### Calculated minimum direct gaps of crystals of four elements

Below are 13 crystals of four elements with their minimum direct gaps, as calculated in ABINIT with LDA. All geometries were relaxed with PBE+D3(BJ) beforehand. The mean atomic mass is not a calculated result. It follows directly from the formula.

```
crystal    structure  mean atomic mass (u)  minimum direct gap (eV)
Al2GaB3N6         Cm                 20.01                     2.13
Al2GaB3N6       Amm2                 20.01                     2.11
AlB3PN3         Pmm2                 16.55                     1.44
MoSnTeO8        P3m1                 42.75                     1.42
AgAsNF           R3m                 53.95                     1.39
HfSnSe2S2       P3m1                 86.54                     1.19
ScSbTeSe2        R3m                 90.45                     1.13
Al4Te2SeS       P3m1                 59.27                     1.02
InSbTeSe2        R3m                104.42                     0.96
WMoTeS3         P3m1                 83.93                     0.85
ScNbP2Br2         Pm                 59.94                     0.82
SrHgPBr         Pmm2                 99.77                     0.76
ScNbP2I2          Pm                 75.60                     0.71
```

The largest minimum direct gap in the table belongs to Al2GaB3N6 (Cm) (2.13 eV), the smallest minimum direct gap to ScNbP2I2 (0.71 eV). There is a rough trend that the mean atomic mass is lower where the minimum direct gap is larger. The trend breaks for ScSbTeSe2 and ScNbP2Br2. ScSbTeSe2 has a minimum direct gap of 1.13 eV and ScNbP2Br2 one of 0.82 eV, yet the mean atomic mass is 90.45 u for ScSbTeSe2 and 59.94 u for ScNbP2Br2, so higher for ScSbTeSe2. Looking at the 3 crystals that contain boron, their minimum direct gap averages 1.89 eV. The other crystals average 1.02 eV.